# The maximum gap near the Fermi level and maximum atomic spin moment of point defects in crystals that contain hafnium from calculation

We start with 10 point defects in crystals that contain hafnium. Their maximum gap near the Fermi level and maximum atomic spin moment were calculated with HSE06 in VASP, and the table shows the results. Keep in mind that a different method, r2SCAN, was used to relax the crystal structures before these calculations were done.

```
crystal     crystal structure                                      defect  max. gap near the Fermi level (eV)  max. spin moment of an atom (μB)
HfSi2SnO8               I-4m2                                    12.5% In                                 4.1                             0.135
ZrHf2TiO8                 I-4                  Nb-doped, cell of 24 atoms                                 2.6                             0.798
HfTiAl4O10               Amm2  Al vacancy (site 1 of 2), cell of 47 atoms                                 1.9                             0.681
HfO2                   Pca2_1                                     6.25% Y                                 5.6                             0.281
ZrHf2GeO8               I-42m            F interstitial, cell of 25 atoms                                 4.8                             0.254
BaHfN2                 P4/nmm                  Si-doped, cell of 32 atoms                                 0.6                             0.219
HfW2O8                  P-3m1                  Ta-doped, cell of 33 atoms                                 3.7                             0.687
HfSiC2                    R3m                   B-doped, cell of 28 atoms                                 1.5                             0.180
ZrHfO4                  I-4m2                Zr vacancy, cell of 29 atoms                                 3.1                             0.654
Hf2Si3C5                  R3m                  Ta-doped, cell of 30 atoms                                 0.4                             0.185
```

The maximum atomic spin moment ranges from 0.135 μB for HfSi2SnO8 with 12.5% In up to 0.798 μB for Nb-doped ZrHf2TiO8. We looked for a connection between maximum atomic spin moment and maximum gap near the Fermi level in these data but found none that is clear. The 3 crystals that contain silicon have a mean maximum atomic spin moment of 0.167 μB, while the rest average 0.511 μB.